### Computed values of electron affinity, ionisation energy and band gap for films with (11-20) faces that contain oxygen

This table contains 18 films with (11-20) faces that contain oxygen together with their electron affinity, ionisation energy and band gap. None of the values were taken from elsewhere, since I calculated all of them with HSE06 in VASP. Before these calculations, I had relaxed the crystal structures with r2SCAN.

```
crystal	crystal structure	film	electron affinity (eV)	ionisation energy (eV)	band gap (eV)
Al3GaO6(11-20)	R-3	9.8 Å	3.7	8.96	5.217
CaSb2O6(11-20)	P-31m	8.0 Å	4.9	8.31	3.430
TiO2(11-20)	P6_222	9.5 Å	3.7	8.26	4.521
SrBi2O6(11-20)	P-31m	11.1 Å	5.8	8.17	2.387
NaBiO3(11-20)	R-3	11.2 Å	5.8	8.16	2.383
NaSbO3(11-20)	R-3	8.0 Å	4.5	8.11	3.629
ZnSiO3(11-20)	R3m	11.0 Å	3.5	8.01	4.548
LiTaO3(11-20)	R3c	10.4 Å	2.9	7.91	5.032
KBrO3(11-20)	R3m	14.8 Å	2.0	7.43	5.471
La2ZnNiO6(11-20)	R-3	5.5 Å	5.6	7.20	1.570
ScInO3(11-20)	R3m	6.8 Å	3.2	7.07	3.868
MgZnO2(11-20)	P3m1	6.5 Å	3.0	6.84	3.863
MgO(11-20)	wurtzite	13.2 Å	2.0	6.74	4.695
MgScGaO4(11-20)	R3m	4.9 Å	2.1	6.56	4.464
RbSrCO3F(11-20)	P-6m2	13.2 Å	1.4	6.55	5.131
LaLuO3(11-20)	P3m1	3.7 Å	1.4	5.41	4.033
LaCuO2(11-20)	R-3m	3.9 Å	1.4	5.12	3.693
LiTaO2(11-20)	P6_3/mmc	4.3 Å	2.9	3.23	0.342
```

There is a rough trend in the table. The crystals with a higher ionisation energy usually also have a larger electron affinity. For Al3GaO6(11-20) and NaBiO3(11-20), the relation is reversed. The ionisation energy of Al3GaO6(11-20) is higher (8.96 eV against 8.16 eV), but its electron affinity is smaller (3.7 eV against 5.8 eV). La2ZnNiO6(11-20) and ScInO3(11-20) have nearly the same ionisation energy (7.20 eV and 7.07 eV), but their electron affinities are clearly different, at 5.6 eV and 3.2 eV.